# Point defects in crystals that contain zirconium: maximum gap near the Fermi level and distance to the site's neighbours

The table lists maximum gap near the Fermi level and distance to the site's neighbours for 12 point defects in crystals that contain zirconium. All values were calculated at the PBEsol level with the unnamed plane-wave code.

\begin{tabular}{lrrrr}
\hline
crystal & crystal structure & defect & max. gap near the Fermi level (eV) & mean distance to neighbours (Å) \\
\hline
ZrPI & – & 11.1\% Te, sheet & 1.306 & 2.945 \\
ZrPtSnSe6 & – & In-doped, sheet, cell of 36 atoms & 0.820 & 2.750 \\
Zr2InPd2Sb & I-42d & Co-doped, cell of 24 atoms & 0.546 & 2.639 \\
ZrTiPb2O6 & Pmm2 & Cl-doped, cell of 40 atoms & 2.462 & 2.464 \\
Zr3Ti2Pb5O15 & Cm & Bi-doped, cell of 25 atoms & 2.086 & 2.332 \\
ZrO2 & I4\_1/amd & 12.5\% F & 3.923 & 2.226 \\
ZrHf2N4 & R3m & 12.5\% O & 0.778 & 2.211 \\
Zr3GeO8 & Cmmm & In-doped, cell of 48 atoms & 2.340 & 2.161 \\
BaZrO3 & I4/mcm & Hf-doped, cell of 40 atoms & 3.302 & 2.084 \\
ZrHfSi2O8 & Cm & Nb-doped, cell of 36 atoms & 3.175 & 2.038 \\
ZrSiO4 & I4\_1/a & In-doped, cell of 60 atoms & 4.207 & 2.011 \\
Zr3HfO8 & I-42m & Ti-doped, cell of 24 atoms & 3.377 & 1.875 \\
\hline
\end{tabular}

The data show a general tendency for maximum gap near the Fermi level to fall as distance to the site's neighbours rises. One exception: distance to the site's neighbours is 2.464 Å for Cl-doped ZrTiPb2O6 and 2.211 Å for ZrHf2N4 with 12.5% O, while maximum gap near the Fermi level is 2.462 eV for Cl-doped ZrTiPb2O6 and 0.778 eV for ZrHf2N4 with 12.5% O, so the maximum gap near the Fermi level of Cl-doped ZrTiPb2O6 is larger despite its larger distance to the site's neighbours. A further exception is ZrO2 with 12.5% F, which has the larger distance to the site's neighbours (2.226 Å against 2.038 Å for Nb-doped ZrHfSi2O8), yet its maximum gap near the Fermi level is larger than that of Nb-doped ZrHfSi2O8 (3.923 eV against 3.175 eV). For the 8 entries that contain oxygen, the mean distance to the site's neighbours is 2.149 Å. It is 2.636 Å for all other entries. Similar distance to the site's neighbours does not imply similar maximum gap near the Fermi level: ZrO2 with 12.5% F has 2.226 Å and 3.923 eV, ZrHf2N4 with 12.5% O has 2.211 Å and 0.778 eV.